# Density and volume per atom for a set of crystals that contain arsenic

Here we look at 9 crystals that contain arsenic. Their density and volume per atom were calculated in the unnamed plane-wave code with PBEsol, and the table below shows the results. The mean atomic mass is included for comparison. It follows from the formula rather than from any calculation.

```
crystal           density (g/cm³)  mean atomic mass (u)  volume per atom (Å³)
WAs2 (P6_222)               11.60                111.23                15.921
TaVSi2As2 (P4mm)             8.13                 72.98                14.911
MgBePb2As4 (I-4)             6.02                 93.43                25.788
Be2Pb2AsP3 (R3m)             5.85                 75.03                21.303
Ga3InBAs5 (R3m)              5.39                 70.94                21.864
ZrAsN2Cl (I-4m2)             4.69                 45.92                16.250
AlBAs2 (R3m)                 4.31                 46.91                18.093
Al4CoAs4Se (R3m)             4.15                 54.55                21.816
Na3As (P6_3/mmc)             2.42                 35.97                24.689
```

As for the density, the two ends of the range are marked by WAs2 with 11.60 g/cm³ and by Na3As with 2.42 g/cm³. There is a general tendency in the table for the mean atomic mass to increase as the density increases. Contrary to this tendency, ZrAsN2Cl has a higher density than Al4CoAs4Se (4.69 g/cm³ against 4.15 g/cm³), while its mean atomic mass is lower (45.92 u against 54.55 u). For Al4CoAs4Se, the heavier atoms are outweighed by the room they take up, with a volume per atom of 21.816 Å³ against 16.250 Å³ for ZrAsN2Cl. Dividing mass by volume per atom then gives Al4CoAs4Se the lower density.